## Computed distance to the site's neighbours, change in volume per atom and density of states near the Fermi level for point defects in crystals that contain nitrogen

These are calculated values, not measured ones: distance to the site's neighbours, change in volume per atom and density of states near the Fermi level for 12 point defects in crystals that contain nitrogen, computed with PBEsol using the unnamed code.

```
crystal,crystal structure,defect,mean distance to neighbours (Å),change in volume (%),DOS within 0.4 eV of the Fermi level (states/eV per atom)
AcN,wurtzite,"Ba-doped, cell of 36 atoms",2.696,-0.3,0.21
HfN,rock salt,"Cl-doped, cell of 54 atoms",2.478,1.8,0.32
WN,WC type,25% La,2.421,17.2,0.35
Zr2HfTiN4,P2/m,6.25% S,2.413,3.1,0.37
TaMoN,P4/nmm,6.25% As,2.407,2.6,0.29
Hf3Nb5N8,Pmm2,"As-doped, cell of 32 atoms",2.406,4.2,0.32
Zr8C3N5,Cm,20% O,2.361,0.1,0.28
TaMoCN,P-6m2,"P-doped, cell of 32 atoms",2.344,3.1,0.53
HfTiCN,R-3m,12.5% B,2.240,0.7,0.32
Ti4C3N,Pm-3m,"O-doped, cell of 32 atoms",2.184,0.1,0.25
ZrTi4N5,R-3m,5% B,2.144,0.8,0.37
B7P2N5,R3m,3.57% Si,1.778,0.5,0.10
```

There is a tendency for the density of states near the Fermi level to be higher where the change in volume per atom is larger. The trend breaks for As-doped Hf3Nb5N8 and ZrTi4N5 with 5% B. Although As-doped Hf3Nb5N8 has the larger change in volume per atom of the two (4.2 % and 0.8 %), its density of states near the Fermi level is lower, at 0.32 states/eV per atom against 0.37 states/eV per atom. P-doped TaMoCN has the highest density of states near the Fermi level in the table at 0.53 states/eV per atom, and B7P2N5 with 3.57% Si the lowest density of states near the Fermi level at 0.10 states/eV per atom.